**Computed formation energy, shear modulus and density across crystals of space group Amm2**

We report the formation energy, shear modulus and density of 11 crystals of space group Amm2. The values were obtained from MACE-MPA-0 calculations in MACE.

\begin{tabular}{lrrr}
\hline
crystal & formation energy (eV/atom) & shear modulus (GPa) & density (g/cm³) \\
\hline
CoRu5Mo2 & -0.028 & 145.31 & 11.2 \\
Zr2AlIn2CdNi4 & -0.283 & 34.84 & 7.7 \\
FeCoP & -0.510 & 89.79 & 7.5 \\
Ba3ZrHfSnO9 & -3.083 & 87.48 & 7.0 \\
Ba2ScTaO6 & -3.276 & 77.46 & 6.8 \\
Ti3CdNi3Si2 & -0.481 & 35.67 & 6.4 \\
Ti3Al2Ni2Cu3 & -0.220 & 55.52 & 6.1 \\
La2YAlO6 & -3.474 & 59.50 & 5.6 \\
Mg2ZnHgO4 & -1.806 & 26.76 & 5.5 \\
MgZnCd2S2O2 & -1.261 & 20.27 & 4.3 \\
Ca4SbPO & -1.676 & 32.31 & 3.2 \\
\hline
\end{tabular}

The highest shear modulus in the table belongs to CoRu5Mo2, at 145.31 GPa, and the lowest shear modulus to MgZnCd2S2O2, at 20.27 GPa. The density mostly increases with the shear modulus, so a higher shear modulus usually means a higher density.

Ba2ScTaO6 and Zr2AlIn2CdNi4 run against this tendency. Ba2ScTaO6 has the higher shear modulus of the two (77.46 GPa against 34.84 GPa), yet its density is lower (6.8 g/cm³ against 7.7 g/cm³). The same kind of deviation occurs for La2YAlO6 and Ti3CdNi3Si2. La2YAlO6 shows the higher shear modulus of the two, 59.50 GPa compared with 35.67 GPa. Its density is still lower than that of Ti3CdNi3Si2, 5.6 g/cm³ compared with 6.4 g/cm³. The 3 crystals that contain cadmium have a mean shear modulus of 30.26 GPa, compared with 71.77 GPa for the others.

These calculations do not establish that every crystal considered here can be made. Some are known only on paper.